We calculated the mean nearest-neighbour distance, longitudinal speed of sound and bulk modulus of 10 crystals that contain tellurium. The method was SevenNet-l3i5+D3(BJ), and the program was SevenNet. The mean atomic mass comes from the formula alone, not from the calculations.

```
crystal,structure,mean atomic mass (u),mean nearest-neighbour distance (Å),longitudinal speed of sound (km/s),bulk modulus (GPa)
SrTe,rock salt,107.6,3.310,3.47,37.5
CdHgTeSe,R3m,129.9,2.701,2.84,41.1
ZnHgTeSe,R3m,118.1,2.558,3.12,48.1
ZnCd3Te2Se2,P3m1,102.0,2.656,3.32,45.7
Mg4TeSe3,Cm,57.7,2.587,4.33,44.1
BeCd3Te2Se2,P3m1,94.9,2.577,3.41,47.4
Sb2Te3,R-3m,125.3,3.036,3.06,39.6
CdTe,wurtzite,120.0,2.827,3.08,40.7
Mg8TeSeS6,Cm,37.1,2.462,5.43,54.7
Mg7ZnTeSeS6,Cm,39.7,2.443,5.25,55.9
```

- The bulk modulus is highest for Mg7ZnTeSeS6 (55.9 GPa) and lowest for SrTe (37.5 GPa).
- Crystals with a higher bulk modulus mostly have a smaller mean nearest-neighbour distance. There are exceptions.
- Mg4TeSe3 and ZnCd3Te2Se2 are a counterexample. With 45.7 GPa against 44.1 GPa, ZnCd3Te2Se2 has the higher bulk modulus. But its mean nearest-neighbour distance is larger: 2.656 Å, against 2.587 Å for Mg4TeSe3.
- Split the table in two. The 7 crystals that contain selenium have a mean bulk modulus of 48.1 GPa. The remaining ones average 39.3 GPa.

Keep in mind that these calculations do not show whether every crystal can be made. Some exist only on paper.